Calculations with r2SCAN in VASP 6.6.1 gave the maximum atomic spin moment, gap between filled and empty levels and distance to the site's neighbours of the 8 point defects in crystals that contain yttrium in this table.

```
crystal,crystal structure,defect,max. spin moment of an atom (μB),gap between filled and empty levels (eV),mean distance to neighbours (Å)
KYS2,R-3m,7.14% As,0.33,0.4,2.880
Y2PF3,Cmmm,"Si-doped, cell of 24 atoms",0.23,1.0,2.853
YTaO4,C2/c,"Ca-doped, cell of 24 atoms",0.12,0.0,2.425
YSc3Al2N6,Cm,8.33% C,0.35,0.8,2.321
YAlO3,R32,16.7% N,0.53,1.1,2.106
YAl3O6,R3,8.33% Ge,0.33,0.5,2.068
LuYTa2O8,C2,"Mo-doped, cell of 24 atoms",0.80,0.7,1.879
YNbO4,C2/c,"Ti-doped, cell of 24 atoms",0.21,0.0,1.867
```

Crystals with a larger gap between filled and empty levels mostly have a larger maximum atomic spin moment. Compare Si-doped Y2PF3 and Mo-doped LuYTa2O8: Si-doped Y2PF3 has the larger gap between filled and empty levels (1.0 eV, 0.7 eV), but the smaller maximum atomic spin moment (0.23 μB, 0.80 μB).